The table below collects the longitudinal speed of sound, Debye temperature, effective electron mass and Poisson's ratio of 6 crystals of space group Cm, all of which were calculated at the PBE level with VASP.

```
crystal     longitudinal speed of sound (km/s)  elastic Debye temperature (K)  electron mass (mₑ)  Poisson's ratio
MgZnO2                                    6.64                            475                0.26            0.339
Sc2AlInN4                                 8.16                            706                0.53            0.239
YAlGaN3                                   7.12                            526                0.70            0.312
Zn3CdSeS3                                 4.62                            283                0.14            0.316
Al2InSb2As                                4.35                            264                0.04            0.263
GaAlSb2                                   4.27                            262                0.03            0.249
```

On the whole, the longitudinal speed of sound and the effective electron mass rise together: where the longitudinal speed of sound is higher, the effective electron mass is usually larger too. One pair that goes against it is Sc2AlInN4 and YAlGaN3. Although Sc2AlInN4 has the higher longitudinal speed of sound, 8.16 km/s compared with 7.12 km/s, its effective electron mass of 0.53 mₑ is smaller than the 0.70 mₑ of YAlGaN3. At one end of the range of effective electron masses stands YAlGaN3 with 0.70 mₑ, at the other GaAlSb2 with 0.03 mₑ.